Below are the calculated mean nearest-neighbour distance and maximum zone-centre phonon frequency without LO shift of 10 crystals of space group R3m that contain sulfur. All values were obtained with Stillinger-Weber in LAMMPS 22 Jul 2025.

| crystal | mean nearest-neighbour distance (Å) | max. phonon at Γ, no LO shift (cm⁻¹) |
|---|---|---|
| Zn7Se2S5 | 2.36 | 465.8 |
| Zn4HgSeS4 | 2.38 | 458.4 |
| Zn5Hg2SeS6 | 2.38 | 457.9 |
| ZnCd7Te4S4 | 2.58 | 433.9 |
| Zn4CdSe4S | 2.44 | 429.6 |
| Zn3Cd2Se4S | 2.46 | 422.9 |
| Cd7Se2S5 | 2.54 | 376.6 |
| CdHgS2 | 2.53 | 370.5 |
| Cd5Se4S | 2.59 | 357.9 |
| Hg7Se2S5 | 2.55 | 345.1 |

Crystals with a higher maximum zone-centre phonon frequency without LO shift tend to have a smaller mean nearest-neighbour distance. ZnCd7Te4S4 and CdHgS2 run against this tendency: ZnCd7Te4S4 has the higher maximum zone-centre phonon frequency without LO shift (433.9 cm⁻¹ against 370.5 cm⁻¹), yet its mean nearest-neighbour distance is larger (2.58 Å against 2.53 Å). The maximum zone-centre phonon frequency without LO shift ranges from 345.1 cm⁻¹ for Hg7Se2S5 to 465.8 cm⁻¹ for Zn7Se2S5.